**Films with (001) faces: calculated electron affinity, ionisation energy and minimum direct gap**

The table lists the electron affinity, ionisation energy and minimum direct gap of 10 films with (001) faces. All values were calculated with HSE06 in the unnamed plane-wave code. These calculations start from structures relaxed with PBE.

```
crystal,crystal structure,film,electron affinity (eV),ionisation energy (eV),minimum direct gap (eV)
Zr3HfO8(001),Immm,10.4 Å,3.8,7.971,4.305
In2WO6(001),P4_2/mnm,19.3 Å,2.9,5.599,2.684
RbBiO2(001),C2/c,7.6 Å,2.0,5.046,3.085
Si(001),Ia-3,"13.3 Å, H-capped",4.0,4.553,0.534
RbF(001),rock salt,5.7 Å,0.6,7.006,6.397
RbBH4(001),–,"10 Å, H at the surface",0.7,7.433,6.725
SrCaSi(001),Pnma,9.1 Å,2.0,2.638,0.590
Mg2ZnO3(001),Immm,13.6 Å,2.4,5.276,2.872
Rb3B3H8Cl4(001),–,"10 Å, Cl at the surface",2.2,4.632,2.415
CO2(001),P4_12_12,7.1 Å,3.0,10.587,7.683
```

The minimum direct gap is largest for CO2(001), with 7.683 eV. It is smallest for Si(001), with 0.534 eV. Most crystals with a larger minimum direct gap also have a higher ionisation energy. The rule is not strict. RbBiO2(001) and In2WO6(001) go against this tendency. The minimum direct gap of RbBiO2(001) is larger, 3.085 eV against 2.684 eV. Yet its ionisation energy is lower, 5.046 eV against 5.599 eV.